Using VASP 6.6.1 with PBEsol, we computed the volume per atom, formation energy and c-axis Drude plasma energy of 12 crystals of two elements. The table gives the values.

| crystal | structure | volume per atom (Å³) | formation energy (eV/atom) | c-axis Drude plasma energy (eV) |
|---|---|---|---|---|
| Ti3C2 | P-3m1 | 11.8 | −0.806 | 2.35 |
| NbB2 | P6/mmm | 9.1 | −0.794 | 8.82 |
| LaPt5 | P6/mmm | 18.3 | −0.736 | 6.10 |
| AlCu2 | P4/nmm | 13.2 | −0.060 | 8.30 |
| FeNi2 | I4/mmm | 10.6 | −0.043 | 5.37 |
| PdPt2 | P-3m1 | 14.8 | −0.026 | 7.63 |
| Na2Li | I4/mcm | 31.6 | 0.050 | 5.66 |
| PtRu2 | P-62m | 13.9 | 0.055 | 6.15 |
| Co5Os | R32 | 10.8 | 0.061 | 4.86 |
| Na2Zn | I4/mcm | 25.8 | 0.065 | 6.93 |
| Ag3Pd2 | P-3m1 | 17.8 | 0.185 | 5.48 |
| Be5Cd | R32 | 10.2 | 0.293 | 4.19 |

In this table, the formation energy and the c-axis Drude plasma energy showed no clear relation to each other.